### Electron affinity, ionisation energy and band gap in films that contain tin

I ran LDA calculations in VASP on 12 films that contain tin to get their electron affinity, ionisation energy and band gap. The table gives the results. Before these calculations I relaxed the structures with PBEsol.

```
crystal          crystal structure              film  electron affinity (eV)  ionisation energy (eV)  band gap (eV)
SnO2(100)                   rutile             9.5 Å                    6.78                    8.37           1.59
Ge2SnSe3(010)                   Cm             8.0 Å                    4.26                    4.98           0.73
GeSn4Te5(11-20)               R-3m             4.4 Å                    4.11                    4.61           0.50
GeSnTeS(11-20)                 R3m             8.3 Å                    4.27                    4.90           0.64
PtSnS4(110)                   Imma            10.2 Å                    5.47                    6.03           0.56
GeSn2C(100)                 Pmn2_1             7.8 Å                    4.38                    4.66           0.28
GeSn(110)              zinc blende  10.8 Å, H-capped                    4.16                    4.55           0.39
GeSnTe2(010)                    Cm             8.6 Å                    4.28                    4.69           0.42
Na4SnS4(001)               P-42_1c             6.9 Å                    4.11                    6.11           2.00
SnSiO4(010)                   Cmmm             9.7 Å                    5.99                    7.31           1.31
MgSnO3(11-20)                  R-3            10.6 Å                    5.78                    7.10           1.31
SnS(010)                      Pnma             6.0 Å                    4.48                    5.15           0.67
```

PtSnS4(110) and Na4SnS4(001) are almost equal in ionisation energy, at 6.03 eV and 6.11 eV. Their electron affinities, 5.47 eV and 4.11 eV, are not. On the whole, the electron affinity is larger where the ionisation energy is higher. Na4SnS4(001) does not fit this: its ionisation energy is higher than that of GeSn2C(100) (6.11 eV against 4.66 eV), yet its electron affinity is smaller (4.11 eV against 4.38 eV). Mean electron affinity: 6.18 eV over the 3 crystals that contain oxygen, 4.39 eV over the rest.